### A table of crystals of three elements with Fermi velocity and degree of spin polarisation near the Fermi level

Here are 8 crystals of three elements. We calculated their Fermi velocity and degree of spin polarisation near the Fermi level with r2SCAN, using the unnamed plane-wave code. Don't count the mean atomic mass as a result. It comes from the formula alone.

| crystal | mean Fermi velocity (×10⁵ m/s) | mean atomic mass (u) | degree of spin polarisation (%) |
|---|---|---|---|
| AlCu2Mo (F-43m) | 4.28 | 62.51 | 13 |
| ZrVGe2 (P4/mmm) | 3.09 | 71.86 | 48 |
| VCd2Ge (P4/mmm) | 4.94 | 87.10 | 56 |
| TmInFe2 (Heusler) | 1.30 | 98.86 | 80 |
| In2CoNi (P4/mmm) | 6.13 | 86.82 | 22 |
| SmLuIn2 (Heusler) | 1.39 | 138.74 | 79 |
| TmLuIn2 (Heusler) | 1.60 | 143.38 | 77 |
| Cu2PtRh (P4/mmm) | 3.15 | 106.27 | 67 |

Which crystal has the highest degree of spin polarisation near the Fermi level? That's TmInFe2, at 80 %. The lowest belongs to AlCu2Mo, at 13 %. Put the Fermi velocity next to the degree of spin polarisation near the Fermi level. Mostly, when one goes up, the other goes down. Here's an exception. The Fermi velocity of VCd2Ge, 4.94 ×10⁵ m/s, is higher than the 4.28 ×10⁵ m/s of AlCu2Mo. Even so, the degree of spin polarisation near the Fermi level of VCd2Ge is higher: 56 %, where AlCu2Mo has 13 %.